### Point defects in crystals that contain selenium: change in volume per atom and distance to the site's neighbours

For 6 point defects in crystals that contain selenium we have calculated the change in volume per atom and distance to the site's neighbours with PET-OMat-S, using UPET 0.3.1, and the results are collected in the following table.

```
crystal      crystal structure                      defect  change in volume (%)  mean distance to neighbours (Å)
Zn2Pb4Te5Se                 Pm                       10% P                 -2.70                           2.7987
Cd2TeSe                    R3m  Sb-doped, cell of 28 atoms                  1.41                           2.7846
BeSe               zinc blende                     6.25% I                  1.85                           2.5209
Li2H2SeO5                 P2_1                    12.5% Hg                  3.09                           2.4618
MgScSe2I                 I-4m2  Ti-doped, cell of 25 atoms                 -1.57                           2.4478
Zn5SeS4                    R3m                     8.33% P                  0.80                           2.3083
```

Of the crystals in the table, Li2H2SeO5 with 12.5% Hg has the largest change in volume per atom, 3.09 %, and Zn2Pb4Te5Se with 10% P the smallest, -2.70 %. For these crystals, knowing the change in volume per atom tells us little about the distance to the site's neighbours, since the two are not clearly related here.